Table of mean nearest-neighbour distance and lattice parameter c, calculated with PET-MAD-S 1.6 in UPET, covering 8 crystals of space group R-3c that contain fluorine.

| crystal | mean nearest-neighbour distance (Å) | c (Å) |
|---|---|---|
| AlF3 | 1.8047 | 12.508 |
| GaF3 | 1.8910 | 13.142 |
| Na2F3 | 2.2339 | 13.208 |
| RhF3 | 1.9819 | 13.631 |
| ScF3 | 2.0157 | 13.940 |
| IrF3 | 2.0133 | 14.023 |
| InF3 | 2.0791 | 14.716 |
| CsSrF3 | 2.5364 | 16.385 |

Where the lattice parameter c is larger, the mean nearest-neighbour distance tends to be larger as well. Compare IrF3 with Na2F3: IrF3 has the larger lattice parameter c (14.023 Å against 13.208 Å) but the smaller mean nearest-neighbour distance (2.0133 Å against 2.2339 Å).